# Results on minimum optical phonon frequency and lattice parameter a for crystals with the half-Heusler structure

For 12 crystals with the half-Heusler structure, minimum optical phonon frequency and lattice parameter a were calculated with VASP at the PBEsol level, and the results are collected below.

| crystal | min. optical phonon at Γ (cm⁻¹) | a (Å) |
|---|---|---|
| MgNiP | 217.90 | 5.548 |
| AlCoPt | 198.24 | 5.747 |
| LiGaGe | 216.47 | 5.938 |
| HfRhAs | 179.15 | 6.005 |
| NbFeBi | 181.86 | 6.006 |
| NaZnP | 173.81 | 6.054 |
| ZrCoBi | 178.71 | 6.140 |
| ZnInGe | 92.54 | 6.412 |
| LiTlGe | 145.98 | 6.426 |
| LaNiSb | 123.34 | 6.524 |
| HoPtSb | 122.11 | 6.535 |
| LaPtSb | 92.48 | 6.763 |

Ranked by minimum optical phonon frequency, MgNiP stands at the top with 217.90 cm⁻¹ and LaPtSb at the bottom with 92.48 cm⁻¹. Looking across the table, minimum optical phonon frequency tends to fall as lattice parameter a rises, although the trend is not strict. Against this trend, LaNiSb has a larger lattice parameter a than ZnInGe (6.524 Å and 6.412 Å), but its minimum optical phonon frequency of 123.34 cm⁻¹ is higher than the 92.54 cm⁻¹ of ZnInGe. On average, the minimum optical phonon frequency comes to 112.64 cm⁻¹ for the 3 crystals that contain antimony, against 176.07 cm⁻¹ for the rest.